## Computed Fermi velocity and product of resistivity and mean free path, crystals of two elements

Scope: 10 crystals of two elements. Quantities: Fermi velocity and product of resistivity and mean free path. Method: r2SCAN, run in the unnamed plane-wave code.

| crystal | structure | mean Fermi velocity (×10⁵ m/s) | resistivity × mean free path (×10⁻¹⁶ Ω m²) |
|---|---|---|---|
| TiN | R3m | 2.74 | 42.825 |
| TiPd2 | Immm | 4.12 | 13.694 |
| AgAu2 | I4/mmm | 12.72 | 9.764 |
| Au3Pt | Cu3Au type | 7.18 | 9.700 |
| TaPt | P4/mmm | 6.65 | 8.824 |
| CuPd | R-3m | 6.53 | 8.383 |
| Ti2Mo | I4/mmm | 2.75 | 6.561 |
| TiW3 | Fm-3m | 5.87 | 6.338 |
| TiN | rock salt | 7.26 | 6.006 |
| Ta3Mo | Fm-3m | 6.16 | 4.987 |

The product of resistivity and mean free path ranges from 4.987 ×10⁻¹⁶ Ω m² for Ta3Mo to 42.825 ×10⁻¹⁶ Ω m² for TiN (R3m). No clear relation between the Fermi velocity and the product of resistivity and mean free path is apparent in these data.